### Crystals that contain barium compared by minimum optical phonon frequency and elastic constant C12

We calculate the minimum optical phonon frequency and elastic constant C12 of 14 crystals that contain barium. We use PET-OMAD-S and run the calculations in UPET. The table below shows the results.

\begin{tabular}{lrr}
\hline
crystal & min. optical phonon at Γ (cm⁻¹) & C12 (GPa) \\
\hline
BaHg2AsP (P4mm) & 24.21 & 21 \\
BaSrIN (R3m) & 54.84 & 25 \\
Ba2CaN2 (I4/mmm) & -104.75 & 20 \\
BaSrBi6 (P4/mmm) & 37.17 & 38 \\
BaCd2As2 (P-3m1) & 56.09 & 28 \\
BaSrGa10 (P6/mmm) & 38.91 & 34 \\
BaScAg2Sb4 (P4mm) & 44.69 & 51 \\
BaSnS3 (P6\_3/mmc) & -38.56 & 26 \\
BaWO3 (cubic perovskite) & 119.15 & 128 \\
BaRh2P2 (I4/mmm) & 87.27 & 76 \\
BaTaO3 (cubic perovskite) & 114.24 & 100 \\
Ba2LaSbS6 (Fm-3m) & -103.88 & 28 \\
BaNaAs (P-6m2) & 21.65 & 37 \\
Ba2CuClO2 (R-3m) & 41.56 & 39 \\
\hline
\end{tabular}

Ba2CaN2 shows the lowest minimum optical phonon frequency, −104.75 cm⁻¹. BaWO3 shows the highest, 119.15 cm⁻¹. Crystals with a higher minimum optical phonon frequency mostly have a higher elastic constant C12 as well. An exception is BaSrIN against BaNaAs. Its minimum optical phonon frequency is higher (54.84 cm⁻¹ against 21.65 cm⁻¹), yet its elastic constant C12 is lower (25 GPa against 37 GPa). The 3 crystals that contain oxygen have a mean minimum optical phonon frequency of 91.65 cm⁻¹. The others have a mean of 10.69 cm⁻¹. Look for negative values in the phonon frequencies. Each one stands for an imaginary frequency, and any imaginary frequency tells us the structure is unstable in this form.